## The band gaps of crystals that contain gallium

For 10 crystals that contain gallium, we calculated the band gaps with TASK in VASP 6.6.1, and the results are listed in the table. Before these calculations, the structures had been relaxed with PBEsol, which is not the method used for the values here. Do not confuse the mean atomic mass with the calculated values. It is taken from the formula.

```
crystal              mean atomic mass (u)  band gap (eV)
Al2Ga3InSb3As3 (P1)                  80.7            0.8
GaAuHg2Te4 (I-4)                    147.3            0.0
GaInSbAs (P2)                        95.3            0.2
Ga8AsN7 (P3m1)                       45.7            1.5
AlGa3In2Sb3As3 (P1)                  88.0            0.6
GaTe (rock salt)                     98.7            0.0
Ga2O3 (R-3c)                         37.5            4.6
AlGaSbAs (Pmm2)                      73.3            0.9
AlGaAsP (Pmm2)                       50.7            2.1
Al2GaCo3 (P4/mmm)                    50.1            0.0
```

In most cases, going to a crystal with a larger band gap brings a lower mean atomic mass. A counterexample is Al2Ga3InSb3As3, which has a larger band gap than Al2GaCo3 (0.8 eV against 0.0 eV) and still a mean atomic mass that is higher (80.7 u against 50.1 u).